# Films with (001) faces and their calculated electron affinity, band gap and ionisation energy

The following table holds 7 films with (001) faces. For each of them the electron affinity, band gap and ionisation energy were calculated with r2SCAN+D3(BJ), and the program used was VASP 6.6.1. Before these calculations, the structures were relaxed with a different method, r2SCAN.

```
crystal,crystal structure,film,electron affinity (eV),band gap (eV),ionisation energy (eV)
GeO2(001),P4_12_12,7.2 Å,5.5,2.791,8.325
MgF2(001),rutile,7.5 Å,1.3,6.896,8.164
CaSO4(001),Cmcm,10.5 Å,1.1,6.335,7.459
SiGeO4(001),P-42_1m,16.7 Å,5.0,1.647,6.627
PbF2(001),P4_12_12,6.0 Å,1.7,4.568,6.266
Sb2O3(001),Pccn,10.8 Å,3.3,2.077,5.371
CdO(001),rock salt,11.8 Å,4.8,0.196,4.984
```

Crystals with a larger band gap mostly have a smaller electron affinity. GeO2(001) and CdO(001) go against this. Although GeO2(001) has the larger band gap of the two (2.791 eV and 0.196 eV), its electron affinity of 5.5 eV is larger than the 4.8 eV of CdO(001).